## Table of band gap, electron affinity and ionisation energy for single layers

Calculated band gap, electron affinity and ionisation energy are given for 18 single layers. The calculations used rSCAN and were run in VASP. The crystal structures had been relaxed with PBE before these calculations.

| crystal | band gap (eV) | electron affinity (eV) | ionisation energy (eV) |
|---|---|---|---|
| Cd2PI | 0.88 | 3.6 | 4.489 |
| Sn2Pb2SO3 | 2.19 | 2.5 | 4.718 |
| SbAsTe2Se | 0.44 | 4.3 | 4.779 |
| PbO | 2.88 | 1.9 | 4.803 |
| SnPbO2 | 2.83 | 2.1 | 4.892 |
| BaBi2O4 | 3.27 | 1.8 | 5.095 |
| InSbTe2Se | 0.25 | 5.0 | 5.236 |
| GaSbTe2Se | 0.87 | 4.4 | 5.262 |
| InCl | 3.07 | 2.5 | 5.558 |
| Sb2S3 | 1.43 | 4.3 | 5.728 |
| Bi2Te2Se | 1.12 | 4.6 | 5.747 |
| Bi6Te6Se2S | 1.14 | 4.6 | 5.751 |
| Zr2PtSnSe8 | 0.62 | 5.4 | 5.968 |
| CrSiS3 | 1.61 | 4.8 | 6.406 |
| PtS2 | 1.98 | 4.7 | 6.705 |
| Zr2PtSnS8 | 1.20 | 5.6 | 6.781 |
| H3ClO | 6.60 | 1.8 | 8.386 |
| H3OF | 7.95 | 1.4 | 9.359 |

- At the upper end of the band gap range is H3OF with 7.95 eV. At the lower end is InSbTe2Se with 0.25 eV.
- In general, the band gap is smaller where the electron affinity is larger. The relation is a tendency, not a rule.
- The tendency does not hold for PtS2 compared with Cd2PI. With a larger electron affinity (4.7 eV, against 3.6 eV for Cd2PI), PtS2 has a larger band gap, 1.98 eV against 0.88 eV.
- A further exception is Zr2PtSnS8. Its electron affinity is larger than that of SbAsTe2Se (5.6 eV against 4.3 eV), yet its band gap is larger (1.20 eV against 0.44 eV).